Computed maximum shift of a host atom, defect formation energy and outward shift of the neighbours of point defects in crystals that contain selenium

Below are maximum shift of a host atom, defect formation energy and outward shift of the neighbours for 9 point defects in crystals that contain selenium. Every value comes from SevenNet-l3i5 calculations done in SevenNet 0.13.0.

| crystal | crystal structure | defect | max. shift of a host atom (Å) | defect formation energy (eV) | mean outward shift of neighbours (Å) |
|---|---|---|---|---|---|
| BeCd3Se2S2 | P3m1 | S-on-Se antisite (next to 3 Be and 1 Cd), cell of 32 atoms | 0.1 | 0.087 | -0.1 |
| Sb2TeSe2 | – | Sb vacancy, sheet, cell of 34 atoms | 0.2 | 0.795 | 0.1 |
| Cd2HgSeS2 | P3m1 | Hg-on-Cd antisite (next to 3 S and 1 Se), cell of 24 atoms | 0.0 | 0.969 | 0.0 |
| Li3PSe2S2 | C2 | Se vacancy, cell of 31 atoms | 1.5 | 1.122 | 0.3 |
| Sb2Se3 | – | Sb-on-Se antisite (3-fold site), sheet, cell of 35 atoms | 0.2 | 1.419 | 0.0 |
| Pb2TeSe | Cm | Pb-on-Se antisite (site 2 of 3), cell of 24 atoms | 0.1 | 2.068 | 0.1 |
| NaSbTeSe | R3m | Se-on-Na antisite, cell of 28 atoms | 0.4 | 2.136 | 0.0 |
| Na2Li2TeSe | R3m | Te vacancy, cell of 23 atoms | 0.6 | 2.331 | 0.2 |
| RuTeSe | Pmn2_1 | Ru-on-Se antisite, cell of 24 atoms | 0.1 | 2.927 | -0.1 |

Across these crystals, defect formation energy and maximum shift of a host atom do not follow each other in any evident way. Among the 3 crystals that contain sulfur, the mean defect formation energy comes to 0.726 eV, while the others have a mean of 1.946 eV. These are neutral defects, with energies given for exchange of atoms with the pure elements.